We start with a table of 18 crystals that contain sulfur. Its columns show the volume per atom and shear modulus, each calculated with UPET 0.3.1 at the PET-OMat-S level.

| crystal | structure | volume per atom (Å³) | shear modulus (GPa) |
|---|---|---|---|
| Zn4CdS5 | R3m | 21.32 | 29.11 |
| Ga3InS6 | R3 | 19.78 | 21.80 |
| Zn6Cd2TeSeS6 | Pm | 23.21 | 24.65 |
| Cu3AsSeS3 | R3m | 19.49 | 23.16 |
| Pb4Se5S3 | Cm | 28.89 | 14.16 |
| Mg3CdSe2S2 | Cmm2 | 25.68 | 16.90 |
| TaAg3Te2S2 | Cmm2 | 30.88 | 11.22 |
| Na3SbSe3S | R3m | 26.46 | 6.96 |
| TiSn3Se4S4 | R3m | 25.15 | 22.20 |
| Zn4TeSe2S | Pm | 24.17 | 25.49 |
| Zn3Al3AsP2S3 | Cm | 20.98 | 39.29 |
| Mg3HgSe2S2 | Pmm2 | 25.86 | 17.00 |
| Mo6PbSe4S4 | P-1 | 20.63 | 27.41 |
| Cu2SeS | R-3m | 15.59 | 36.63 |
| Cd2HgSeS2 | Imm2 | 27.63 | 16.20 |
| InTlCu2Se2S2 | C2 | 24.10 | 20.52 |
| Ag4Bi4Se7S | R3m | 24.92 | 16.80 |
| Zn2Hg2TeS3 | P3m1 | 25.55 | 15.62 |

Of the crystals in the table, Zn3Al3AsP2S3 has the highest shear modulus, at 39.29 GPa, and Na3SbSe3S has the lowest, at 6.96 GPa. As a rule, crystals with a higher shear modulus have a smaller volume per atom, though there are exceptions. Not every pair follows this. The volume per atom of Zn4CdS5 (21.32 Å³) is larger than that of Cu3AsSeS3 (19.49 Å³), even though Zn4CdS5 has a higher shear modulus, 29.11 GPa against 23.16 GPa. The 5 crystals that contain zinc have a mean shear modulus of 26.83 GPa, while the rest have a mean of 19.30 GPa.